For 8 crystals that contain lanthanum, we calculated the band gap and density with PBE, running Quantum ESPRESSO. Here is what came out.

| crystal | structure | band gap (eV) | density (g/cm³) |
|---|---|---|---|
| LaOF | half-Heusler | 4.89 | 6.006 |
| KLaBr4 | R-3m | 3.40 | 3.789 |
| LaY4Mg5 | P4/mmm | 0.00 | 3.633 |
| La5Sb3 | P6_3/mcm | 0.00 | 6.646 |
| La5Pb3 | P6_3/mcm | 0.00 | 7.683 |
| La2Mg17 | P6_3/mmc | 0.00 | 2.428 |
| La5Sn3 | P6_3/mcm | 0.00 | 6.322 |
| KLaHfTiO6 | F-43m | 2.40 | 6.337 |

Of the crystals in the table, La5Pb3 has the highest density, at 7.683 g/cm³, and La2Mg17 the lowest, at 2.428 g/cm³. Knowing the density of a crystal in this table tells us little about its band gap. La5Sn3 and KLaHfTiO6 have almost the same density (6.322 g/cm³ and 6.337 g/cm³), but their band gap differs clearly, 0.00 eV against 2.40 eV.